For 11 crystals that contain tin, the density and mean nearest-neighbour distance were obtained from MACE-MPA-0 calculations carried out with MACE 0.3.16, and the results are collected in the following table. Unlike the other columns, the mean atomic mass is determined by the formula alone and was not calculated.

| crystal | structure | mean atomic mass (u) | density (g/cm³) | mean nearest-neighbour distance (Å) |
|---|---|---|---|---|
| CaCdSn2O6 | R3 | 48.59 | 5.888 | 2.120 |
| Si3GeSn2N8 | Cc | 36.17 | 4.619 | 1.792 |
| SiGe6Sn3 | R3m | 82.00 | 5.158 | 2.530 |
| SnPb3TeS3 | P4/mmm | 120.51 | 6.977 | 3.006 |
| HfSnO4 | I4_1md | 60.20 | 7.860 | 2.093 |
| Zr2SnPb3O9 | Cmmm | 71.12 | 8.066 | 2.206 |
| In2Ni3Sn | P6/mmm | 87.40 | 8.303 | 2.635 |
| ZnCu2SnO4 | P-3m1 | 46.90 | 5.679 | 1.911 |
| SnC | rock salt | 65.36 | 8.088 | 2.376 |
| Si2GeSnO8 | Cmm2 | 31.29 | 5.458 | 1.825 |
| Si3Ge3Sn2 | P3m1 | 67.45 | 4.487 | 2.484 |

As a rule, those crystals whose mean atomic mass is higher also have a mean nearest-neighbour distance that is larger. An exception is Si3GeSn2N8 compared with Si2GeSnO8. Its mean atomic mass is higher: 36.17 u versus 31.29 u. Its mean nearest-neighbour distance is smaller: 1.792 Å versus 1.825 Å. Among the crystals in the table, SnPb3TeS3 has the largest mean nearest-neighbour distance, at 3.006 Å, while Si3GeSn2N8 has the smallest, at 1.792 Å.

The calculations say nothing about whether all of these crystals can be prepared, and some of them have so far existed only on paper.